What follows is a table of band gap and electron affinity for 10 single layers that contain selenium, computed with PBE0@PBE in GPAW. All calculations start from structures already relaxed with PBEsol.

| crystal | band gap (eV) | electron affinity (eV) |
|---|---|---|
| BiSbTeSe2 | 1.9 | 4.23 |
| PtSnSeS3 | 2.4 | 4.22 |
| Sb2Se3 | 1.9 | 3.85 |
| GaIn5Te5Se | 2.5 | 3.68 |
| SnSeO4 | 5.5 | 3.47 |
| GaIn5Te4Se2 | 2.9 | 3.31 |
| Ga7InSe8 | 3.5 | 3.19 |
| WMoSe4 | 2.8 | 2.97 |
| NbSeSCl2 | 3.0 | 2.89 |
| NbSeSBr2 | 3.1 | 2.88 |

Mostly, the crystals with a larger electron affinity show a smaller band gap. SnSeO4 goes against this: its electron affinity is larger than that of WMoSe4 (3.47 eV against 2.97 eV), yet its band gap is larger, 5.5 eV against 2.8 eV. Ga7InSe8 and NbSeSCl2 break the pattern as well. The electron affinity of Ga7InSe8 is larger, at 3.19 eV compared with 2.89 eV, but its band gap (3.5 eV) is larger than that of NbSeSCl2 (3.0 eV).